Calculated density and band gap of crystals that contain thallium

For 13 crystals that contain thallium, the table gives the density and band gap. These are calculated values, obtained with PBEsol in the unnamed plane-wave code.

| crystal | structure | density (g/cm³) | band gap (eV) |
|---|---|---|---|
| TlSe | I4/mcm | 8.56 | 0.00 |
| TlBr | rock salt | 6.69 | 1.84 |
| TlPt | P6/mmm | 14.43 | 0.00 |
| TlPO4 | Cmcm | 6.29 | 0.88 |
| TlSnI3 | Cmcm | 6.08 | 1.37 |
| KTlSe2 | I4/mcm | 5.88 | 1.06 |
| Tl5Te3 | I4/mcm | 9.51 | 0.00 |
| TlGaTe2 | I4/mcm | 7.45 | 0.24 |
| TlBiSe2 | R-3m | 8.25 | 0.07 |
| Nb3Tl | Pm-3n | 10.89 | 0.00 |
| ScTlO2 | R-3m | 8.18 | 0.81 |
| TlI | CsCl type | 7.78 | 1.54 |
| Tl2O | antifluorite | 10.61 | 0.00 |

Crystals with a larger band gap mostly have a lower density, though the trend is not strict. The trend does not hold for TlBr and KTlSe2. With 1.84 eV against 1.06 eV, TlBr has the larger band gap, and still its density, at 6.69 g/cm³, is higher than that of KTlSe2, at 5.88 g/cm³.

Band gaps calculated with PBEsol are usually smaller than measured ones.